For 9 crystals of space group P-3m1 I ran r2SCAN+rVV10 calculations in VASP. The table shows the resulting volume per atom and density. The mean atomic mass isn't a calculated result. It follows directly from the formula.

```
crystal    mean atomic mass (u)  volume per atom (Å³)  density (g/cm³)
Ge2Sb2Se5                    87                  24.9              5.8
VPtS4                        62                  18.5              5.6
BSbN2                        40                  14.0              4.8
ScBN2                        21                   9.9              3.5
ZrSeS                        67                  24.3              4.6
GeSb4Se4                     97                  27.2              5.9
HC                            7                   6.3              1.7
BaCd2As2                    102                  27.3              6.2
PtSn4Se10                    97                  25.3              6.4
```

Crystals with a higher density mostly have a higher mean atomic mass as well, though not in every case. One case that doesn't fit is VPtS4 compared with ZrSeS. The density of VPtS4 is 5.6 g/cm³ and that of ZrSeS is 4.6 g/cm³, but the mean atomic mass of VPtS4 (62 u) is lower than the 67 u of ZrSeS.

The heavier atoms would make ZrSeS denser than VPtS4, but the extra room reverses that: 24.3 Å³ per atom for ZrSeS, against 18.5 Å³ for VPtS4. I get the highest density for PtSn4Se10, 6.4 g/cm³, and the lowest density for HC, 1.7 g/cm³.